**Films with (110) faces and their calculated surface energy, minimum direct gap, ionisation energy and mean nearest-neighbour distance**

The table below lists the surface energy, minimum direct gap, ionisation energy and mean nearest-neighbour distance of 13 films with (110) faces. All values were calculated with r2SCAN in VASP.

| crystal | crystal structure | film | surface energy (J/m²) | minimum direct gap (eV) | ionisation energy (eV) | mean nearest-neighbour distance (Å) |
|---|---|---|---|---|---|---|
| ZnO(110) | zinc blende | 6.4 Å | 1.149 | 1.713 | 6.093 | 1.904 |
| MgSiAs2(110) | I-42d | 8.4 Å | 0.740 | 1.125 | 5.377 | 2.380 |
| LaSO(110) | Cmce | 13.4 Å | 0.972 | 2.156 | 3.696 | 2.231 |
| BeS(110) | zinc blende | 20.7 Å | 0.697 | 3.758 | 6.724 | 2.087 |
| HgSe(110) | zinc blende | 17.4 Å | 0.178 | 0.315 | 5.472 | 2.611 |
| BP(110) | zinc blende | 6.4 Å | 2.083 | 1.815 | 5.966 | 1.910 |
| ZnSe(110) | zinc blende | 11.9 Å | 0.424 | 2.249 | 5.954 | 2.415 |
| Ba2YNbO6(110) | Fm-3m | 9.0 Å | 1.435 | 2.722 | 5.501 | 2.153 |
| GaSb(110) | zinc blende | 6.6 Å | 0.592 | 0.715 | 4.798 | 2.650 |
| TiCoSb(110) | half-Heusler | 12.5 Å | 1.913 | 0.387 | 4.418 | 2.448 |
| Pb2TeSe(110) | P4mm | 12.7 Å | 0.167 | 1.103 | 4.694 | 2.924 |
| GaAs(110) | zinc blende | 22.0 Å | 0.721 | 1.203 | 5.141 | 2.444 |
| HgTe(110) | zinc blende | 11.5 Å | 0.159 | 0.607 | 5.060 | 2.801 |

Looking down the table, one sees that the mean nearest-neighbour distance mostly runs opposite to the minimum direct gap: crystals with a larger minimum direct gap usually have a smaller mean nearest-neighbour distance. The trend does not hold for ZnSe(110) and ZnO(110). Although ZnSe(110) has the larger minimum direct gap of the two (2.249 eV against 1.713 eV), its mean nearest-neighbour distance is larger than that of ZnO(110) (2.415 Å against 1.904 Å).